**Band gaps of crystals that contain barium**

This page collects the calculated band gaps of 8 crystals that contain barium, obtained with LDA in Elk. Before these calculations, the crystal structures had been relaxed with r2SCAN. The mean atomic mass column is derived from the formula, not computed.

```
crystal,mean atomic mass (u),band gap (eV)
Ba3GeO (Pm-3m),100.12,0.000
BaH2 (fluorite),46.45,0.956
Ba3Sb (Fm-3m),133.44,0.000
Ba3AsPS8 (P3m1),59.57,1.174
BaTiO3 (P4mm),46.64,1.768
BaBi (P-6m2),173.16,0.000
Ba3As2S8 (P-3m1),62.95,1.015
Ba3SiO (Pm-3m),91.21,0.000
```

Similar mean atomic mass does not mean similar band gap: BaH2 and BaTiO3 have 46.45 u and 46.64 u, but 0.956 eV and 1.768 eV. A higher mean atomic mass tends to go with a smaller band gap. Not all crystals follow this. Ba3AsPS8 has a higher mean atomic mass than BaH2 (59.57 u against 46.45 u) but a larger band gap (1.174 eV against 0.956 eV).

As usual for LDA, the calculated band gaps are likely smaller than measured.